Computed values: elastic constant C44 and elastic constant C33 of crystals of space group I-4

Calculations with PBEsol in GPAW gave the elastic constant C44 and elastic constant C33 of 9 crystals of space group I-4. These values are collected in the table.

| crystal | C44 (GPa) | C33 (GPa) |
|---|---|---|
| InCuSn2P4 | 50 | 108.01 |
| BAsO4 | 49 | 107.65 |
| YTaSiGeO8 | 54 | 302.39 |
| AlPO4 | 16 | 59.05 |
| Hf2SiGeO8 | 82 | 358.88 |
| HfSnS4 | 11 | 29.81 |
| HfSnTe4 | 9 | 24.01 |
| MgHgPb2As4 | 25 | 63.86 |
| BBiO4 | 15 | 29.35 |

In most pairs of crystals, the one with the higher elastic constant C44 also has the higher elastic constant C33. BBiO4 is an exception. Its elastic constant C44 is higher than that of HfSnS4, 15 GPa against 11 GPa. Yet its elastic constant C33 is lower, 29.35 GPa against 29.81 GPa.